## Table of crystals of space group P4/mmm with volume per atom, minimum optical phonon frequency and maximum zone-centre phonon frequency without LO shift

Here are 13 crystals of space group P4/mmm with their volume per atom, minimum optical phonon frequency and maximum zone-centre phonon frequency without LO shift. These values come from CHGNet 0.3.0 calculations run in the chgnet package.

```
crystal     volume per atom (Å³)  min. optical phonon at Γ (cm⁻¹)  max. phonon at Γ, no LO shift (cm⁻¹)
Sr3HfSn2O9                14.038                            -96.6                                755.35
LuVPb2O6                  13.945                           -303.9                                848.58
CoPt                      13.391                             79.1                                146.43
Al2NiPt                   13.388                             86.1                                329.24
La2CrSnO6                 13.343                           -175.7                                662.52
NiPt                      13.339                            115.3                                191.73
Ca2NbFeO6                 12.701                           -159.6                                734.38
FeRuBi2O6                 12.568                           -259.9                                665.08
La2TiVO6                  12.462                            -78.5                                601.32
SrCaRu2O6                 12.376                           -214.2                                708.78
LaGdV2O6                  12.104                           -156.5                                563.59
NiCu                      11.234                            152.9                                217.15
AlCoBi2O6                 11.066                           -189.0                                563.04
```

Looking down the columns, crystals with a higher maximum zone-centre phonon frequency without LO shift usually show a lower minimum optical phonon frequency. Compare Sr3HfSn2O9 with AlCoBi2O6. Although Sr3HfSn2O9 has the higher maximum zone-centre phonon frequency without LO shift, 755.35 cm⁻¹ against 563.04 cm⁻¹, its minimum optical phonon frequency of -96.6 cm⁻¹ is higher than that of AlCoBi2O6, -189.0 cm⁻¹. In this set, LuVPb2O6 has the highest maximum zone-centre phonon frequency without LO shift, 848.58 cm⁻¹, and CoPt the lowest, 146.43 cm⁻¹. If you take the 9 entries that contain oxygen, their maximum zone-centre phonon frequency without LO shift averages 678.07 cm⁻¹. For the others the average is 221.14 cm⁻¹.

A quick word on the table: negative phonon frequencies are really imaginary frequencies, written with a minus sign by convention. Any such mode means that the structure isn't stable in this form.